The following table gives calculated values of lattice parameter c and density for 6 crystals of space group I-4 that contain sulfur. All calculations used PBE and were run in GPAW.

| crystal | c (Å) | density (g/cm³) |
|---|---|---|
| AlGaCu2S4 | 10.62 | 3.812 |
| Li2ZnSnS4 | 10.86 | 3.089 |
| MgCu2SnS4 | 11.16 | 3.897 |
| Cu2HgSnS4 | 11.28 | 5.396 |
| MgAg2SnS4 | 11.36 | 4.142 |
| MgAu2SnS4 | 11.54 | 5.715 |

The density is highest for MgAu2SnS4 and lowest for Li2ZnSnS4, at 5.715 g/cm³ and 3.089 g/cm³ respectively. Crystals with a higher density tend to have a larger lattice parameter c as well. Compare AlGaCu2S4 and Li2ZnSnS4: the density is 3.812 g/cm³ for AlGaCu2S4 and 3.089 g/cm³ for Li2ZnSnS4, so AlGaCu2S4 has the higher density. Its lattice parameter c, however, is smaller: 10.62 Å against 10.86 Å. In the series MgCu2SnS4 3.897 g/cm³, MgAg2SnS4 4.142 g/cm³, MgAu2SnS4 5.715 g/cm³, one element moves down a group of the periodic table, and the density rises at each step.

These results say nothing about whether each crystal can be made, and some of the crystals are known only from calculations.